# Calculated surface energy and work function of films with (10-10) faces that contain nitrogen

Each row is one of 7 films with (10-10) faces that contain nitrogen. The columns give the surface energy and work function. These were calculated in SIESTA 5.4.2 with LDA.

```
crystal	crystal structure	film	surface energy (J/m²)	work function (eV)
Hf2CN(10-10)	P-3m1	8.2 Å	3.11	3.043
TaN(10-10)	NiAs type	5.1 Å	2.72	4.435
ZrMo2N3(10-10)	P6_322	8.7 Å	2.73	3.175
HfN(10-10)	NiAs type	10.8 Å	2.79	3.299
WN(10-10)	wurtzite	5.1 Å	1.72	5.168
VMoN2(10-10)	P-3m1	9.7 Å	2.75	4.475
TaMoN2(10-10)	P-3m1	4.9 Å	2.53	4.700
```

The work function ranges from 3.043 eV for Hf2CN(10-10) to 5.168 eV for WN(10-10). Crystals with a larger work function mostly have a lower surface energy. The tendency does not hold for HfN(10-10) and ZrMo2N3(10-10). The work function of HfN(10-10) is larger (3.299 eV, against 3.175 eV for ZrMo2N3(10-10)). Its surface energy is higher (2.79 J/m², against 2.73 J/m²).